# Minimum optical phonon frequency and volume per atom of crystals that contain beryllium

For 9 crystals that contain beryllium, the table gives the minimum optical phonon frequency and volume per atom as calculated in SevenNet at the SevenNet-0+D3(BJ) level.

| crystal | structure | min. optical phonon at Γ (cm⁻¹) | volume per atom (Å³) |
|---|---|---|---|
| ZnBe5O6 | Cm | 130 | 7.6 |
| ZnBe2Cd3O6 | P1 | 60 | 12.0 |
| Be2HgSeS2 | Imm2 | 57 | 17.9 |
| ZnBe2Cd3S6 | P1 | 52 | 19.9 |
| Zn2BeCdTe2Se2 | Cmm2 | 45 | 25.0 |
| ZnBe2Cd3Se6 | P1 | 42 | 23.2 |
| Be4CdSe5 | I-4m2 | 39 | 18.8 |
| NaBeSb | P6_3/mmc | 39 | 22.0 |
| ZnBeCdTe3 | P3m1 | 26 | 27.9 |

Compared pair by pair, the crystal whose volume per atom is larger usually has the lower minimum optical phonon frequency. Zn2BeCdTe2Se2 and Be4CdSe5 run counter to this tendency. The volume per atom of Zn2BeCdTe2Se2 (25.0 Å³) exceeds that of Be4CdSe5 (18.8 Å³), whereas the minimum optical phonon frequency of Zn2BeCdTe2Se2 (45 cm⁻¹) is higher than that of Be4CdSe5 (39 cm⁻¹). The volume per atom increases at every step of the series ZnBe2Cd3O6 12.0 Å³, ZnBe2Cd3S6 19.9 Å³, ZnBe2Cd3Se6 23.2 Å³, where only one element changes down a group.

Calculations of this kind do not show whether all of these crystals can be made. Some of them exist only on paper.